Data memo: elastic constant C12, shear modulus, elastic constant C33 and Poisson's ratio of crystals of two elements

Calculations with MACE-MPA-0 in MACE gave the elastic constant C12, shear modulus, elastic constant C33 and Poisson's ratio shown below for 17 crystals of two elements.

```
crystal          C12 (GPa)  shear modulus (GPa)  C33 (GPa)  Poisson's ratio
TmSc (WC type)        27.6                   28      78.45             0.24
GeSb7 (R3m)           27.7                   10      38.88             0.37
La7Co3 (P6_3mc)       33.9                   15      61.23             0.34
SiGe9 (R3m)           46.3                   43     148.25             0.26
FeCu (P4/mmm)         59.8                   54     208.44             0.34
Si3Sn (R-3m)          60.3                   31     113.27             0.31
Co3Cu (P4/mmm)        77.3                   86     257.26             0.29
MgAu2 (I4/mmm)        85.0                   25     156.40             0.38
VSi2 (P6_222)         97.0                  149     467.49             0.23
Fe2Ni3 (R-3m)        115.7                   76     349.17             0.31
NiRh2 (I4/mmm)       125.1                  112     316.54             0.30
TaCu2 (P6/mmm)       136.2                   67     307.05             0.34
Nb5Co11 (P4mm)       178.0                   76     273.56             0.34
Cu5W (P6_322)        178.7                   51     273.61             0.37
NiRu2 (P-62m)        209.4                  129     469.78             0.30
NbMo3 (R-3m)         211.9                  101     376.40             0.34
MoC (WC type)        225.7                  146     758.31             0.32
```

The shear modulus ranges from 10 GPa for GeSb7 to 149 GPa for VSi2. Most crystals with a higher shear modulus also show a higher elastic constant C33.

Compare Co3Cu and TaCu2. The shear modulus is 86 GPa for Co3Cu and 67 GPa for TaCu2, and the elastic constant C33 is 257.26 GPa for Co3Cu and 307.05 GPa for TaCu2. The crystal with the higher shear modulus thus has the lower elastic constant C33, against the tendency. For the 3 crystals that contain nickel, the mean shear modulus is 106 GPa, compared with 63 GPa for the others.